The table lists the distance to the site's neighbours and change in volume per atom of 10 point defects in crystals that contain titanium, all calculated with PET-OMAD-S in UPET 0.3.1.

| crystal | crystal structure | defect | mean distance to neighbours (Å) | change in volume (%) |
|---|---|---|---|---|
| TiTa2NbC4 | P2/m | 6.25% B | 2.23 | 0.5 |
| Ti3Mo3C2N4 | P3m1 | 8.33% O | 2.16 | 0.0 |
| Ti2CuS4 | spinel | Al-doped, cell of 28 atoms | 2.25 | 1.1 |
| Sr2TiNbO6 | P4/mmm | 16.7% As | 2.30 | 18.0 |
| TiNbAlC | P-3m1 | 25% N | 2.16 | −0.8 |
| Ti2Rh | I4/mmm | 10% Nb | 2.88 | 1.1 |
| TiTaCN | P4/mmm | Zr-doped, cell of 32 atoms | 2.23 | 1.5 |
| TiWN2 | P-6m2 | 12.5% C | 2.15 | 0.7 |
| HfTi3N4 | Pmmm | 12.5% P | 2.38 | 7.7 |
| TiTaC2 | P4/mmm | Nb-doped, cell of 32 atoms | 2.20 | 0.1 |

As the distance to the site's neighbours goes up, the change in volume per atom mostly goes up with it. Compare Ti2Rh with 10% Nb and Sr2TiNbO6 with 16.7% As. The distance to the site's neighbours of Ti2Rh with 10% Nb is larger (2.88 Å against 2.30 Å), but its change in volume per atom is smaller (1.1 % against 18.0 %).